# Crystals with the cubic perovskite structure that contain oxygen and their band gaps

Below you'll find the band gaps of 15 crystals with the cubic perovskite structure that contain oxygen. Everything was calculated in GPAW at the PBE0@PBE level. All structures had already been relaxed with PBE before these calculations. The mean atomic mass follows directly from the chemical formula, so no calculation was needed for it.

| crystal | mean atomic mass (u) | band gap (eV) |
|---|---|---|
| HfPbO3 | 86.74 | 4.2 |
| SnPbO3 | 74.78 | 3.4 |
| PbZrO3 | 69.28 | 4.2 |
| SrHfO3 | 62.82 | 6.2 |
| BaSnO3 | 60.81 | 2.7 |
| SiPbO3 | 56.66 | 3.2 |
| BaZrO3 | 55.31 | 5.7 |
| GeSnO3 | 47.87 | 3.9 |
| SrZrO3 | 45.37 | 5.9 |
| LaAlO3 | 42.78 | 5.8 |
| SnSiO3 | 38.96 | 2.6 |
| MgSnO3 | 38.20 | 3.0 |
| KNbO3 | 36.00 | 4.0 |
| CaZrO3 | 35.86 | 5.9 |
| YAlO3 | 32.78 | 5.4 |

The range of band gap runs from 2.6 eV for SnSiO3 up to 6.2 eV for SrHfO3. If you try to line up band gap against mean atomic mass here, no pattern really shows up. If you split off the 5 crystals that contain tin, their average band gap is 3.1 eV, compared with 5.0 eV for the others.